# Density of states near the Fermi level and mean nearest-neighbour distance of crystals of space group P4/mmm

We calculated the density of states near the Fermi level and mean nearest-neighbour distance of 13 crystals of space group P4/mmm with PBE, using CP2K 2026.2. The results are listed below. Unlike the other columns, the mean atomic mass is fixed by the formula alone.

```
crystal,mean atomic mass (u),DOS within 0.2 eV of the Fermi level (states/eV per atom),mean nearest-neighbour distance (Å)
AlMo,61,0.7,2.7144
KSrNb2O6,41,0.2,2.1934
NbWCN,76,0.6,2.1851
NbWGe4,95,0.3,2.7422
Co2AgMo,80,1.3,2.6063
CrCo,55,0.9,2.4745
BaCaCu2Se4,78,0.3,2.6745
GaTlSeS,96,0.4,2.8222
In2SbP,96,0.6,2.9408
SrCaNb2O6,41,0.3,2.1900
SnSb,120,0.6,3.1020
Cu6PdSn,76,0.3,2.6507
KWN2F,54,0.3,2.1702
```

The mean nearest-neighbour distance ranges from 2.1702 Å for KWN2F to 3.1020 Å for SnSb. Crystals with a larger mean nearest-neighbour distance mostly have a higher mean atomic mass as well. AlMo and Co2AgMo go against this tendency. AlMo has the larger mean nearest-neighbour distance (2.7144 Å against 2.6063 Å), yet its mean atomic mass is lower: 61 u against 80 u. CrCo is another exception: it has the larger mean nearest-neighbour distance (2.4745 Å against 2.1851 Å for NbWCN), yet its mean atomic mass is lower (55 u against 76 u). With a mean nearest-neighbour distance of 2.1851 Å for NbWCN and 2.1900 Å for SrCaNb2O6, the two are close, yet their mean atomic masses differ: 76 u against 41 u.